The table below lists the minimum optical phonon frequency, maximum zone-centre phonon frequency without LO shift, band gap and mean nearest-neighbour distance of 10 crystals of four elements, all calculated with r2SCAN in the unnamed code.

```
crystal	structure	min. optical phonon at Γ (cm⁻¹)	max. phonon at Γ, no LO shift (cm⁻¹)	band gap (eV)	mean nearest-neighbour distance (Å)
Zn4Hg2Te3Se3	P3m1	19	228.7	0.000	2.5520
Cd5HgSe3S3	P3m1	18	288.2	0.604	2.5903
Mg2AlAgTe4	I-42m	41	307.2	2.307	2.6952
LiInSeS	I2_12_12_1	77	355.7	2.404	2.4842
Li2CdSnS4	Pmn2_1	44	396.3	2.465	2.4236
ZnSiAsP	I2_12_12_1	93	463.7	1.410	2.3178
Gd4BiSbC4	P4/mmm	-406	535.4	0.000	2.6062
Al2In2P3N	Pmm2	71	646.4	0.486	2.2106
Ba3ZrSn2O9	P-3m1	99	775.2	3.519	2.2403
HfSiSn2O8	Cmmm	79	822.0	2.991	1.9138
```

As a rule, though not without exceptions, the crystals whose mean nearest-neighbour distance is larger are those whose minimum optical phonon frequency is lower. A case that does not fit is that of Mg2AlAgTe4 and Cd5HgSe3S3. The mean nearest-neighbour distance is 2.6952 Å for Mg2AlAgTe4 and 2.5903 Å for Cd5HgSe3S3, and the minimum optical phonon frequency is 41 cm⁻¹ and 18 cm⁻¹, so the crystal with the larger mean nearest-neighbour distance here has the higher minimum optical phonon frequency. The same kind of departure appears when ZnSiAsP is compared with Al2In2P3N. At 2.3178 Å, the mean nearest-neighbour distance of ZnSiAsP is larger than that of Al2In2P3N, which is 2.2106 Å, but the minimum optical phonon frequency of ZnSiAsP, at 93 cm⁻¹, is higher than the value of 71 cm⁻¹ for Al2In2P3N. By convention, the table gives imaginary phonon frequencies as negative values. When a structure has an imaginary frequency, it is not stable in that form.